# Effective hole mass, density and formation energy for crystals of four elements

The table lists the effective hole mass, density and formation energy of 18 crystals of four elements, calculated with PBEsol in VASP 6.6.1. Some of these crystals exist only on paper, and calculations of this kind do not show which of them can be made.

```
crystal      structure  hole mass (mₑ)  density (g/cm³)  formation energy (eV/atom)
ScNbPb2O6         Amm2             0.6            7.848                      -2.390
CaTiPb2O6         P4mm             0.7            7.104                      -2.066
PdPtSe2S2          P-1             0.7            6.907                      -0.291
La4ZrSi2O12        R-3             1.5            6.716                      -3.337
YAgTeS             R3m             0.2            6.260                      -1.062
Y2GaInO6         P-6m2             1.1            5.776                      -2.743
MgZn3Cd2O6          Cm             0.3            5.663                      -1.505
La2YAlO6          P2_1             1.8            5.551                      -3.483
K3TaNb2O9         P4mm             1.6            5.453                      -2.683
MgZn2Cd3Te6       P31m             0.2            5.452                      -0.444
MgCd5Te4Se2       P3m1             0.2            5.422                      -0.497
Sc2InB2N5         R-3m             0.6            5.354                      -0.174
Mg3Hg3SeS5        P31m             0.3            5.152                      -0.774
LaMgAlO4          I4mm             2.0            5.092                      -2.556
Be2Cd4Se3S3       P3m1             0.4            4.896                      -0.569
ScAl2Ga3N6          Cm             1.5            4.712                      -1.067
NaLaSO          P4/nmm             0.8            4.512                      -2.356
AlGaPN          Pmc2_1             0.4            3.909                      -0.613
```

Formation energy and effective hole mass mostly run opposite: a higher formation energy usually means a smaller effective hole mass. An exception: the formation energy of Sc2InB2N5 is higher than that of YAgTeS (-0.174 eV/atom against -1.062 eV/atom), but its effective hole mass is larger (0.6 mₑ against 0.2 mₑ). YAgTeS and ScAl2Ga3N6: formation energy -1.062 eV/atom and -1.067 eV/atom, effective hole mass 0.2 mₑ and 1.5 mₑ. Almost equal in the one, clearly apart in the other. Sc2InB2N5 has the highest formation energy in the table, -0.174 eV/atom, and La2YAlO6 the lowest, -3.483 eV/atom.